# Table of effective electron mass, effective hole mass and mean nearest-neighbour distance for sheets that contain selenium

For 8 sheets that contain selenium, the table lists effective electron mass, effective hole mass and mean nearest-neighbour distance as calculated at the MS2 level in GPAW 26.7.0.

| crystal | electron mass (mₑ) | hole mass (mₑ) | mean nearest-neighbour distance (Å) |
|---|---|---|---|
| Sc2Te2Se | 0.52 | 0.221 | 2.7870 |
| ZrSeS | 0.47 | 0.237 | 2.6061 |
| TiSn2Se3S3 | 0.40 | 0.240 | 2.5296 |
| HfSeS | 0.39 | 0.220 | 2.5822 |
| GeSn2Se3S3 | 0.33 | 0.543 | 2.5112 |
| GeSeS | 0.27 | 0.509 | 2.4602 |
| Sb2Te2Se | 0.11 | 0.304 | 2.9624 |
| Bi2Te2Se | 0.11 | 0.562 | 3.0344 |

Where the effective electron mass is larger, the effective hole mass tends to be smaller. ZrSeS and HfSeS go against this: ZrSeS has the larger effective electron mass of the two (0.47 mₑ against 0.39 mₑ), yet its effective hole mass is larger (0.237 mₑ against 0.220 mₑ).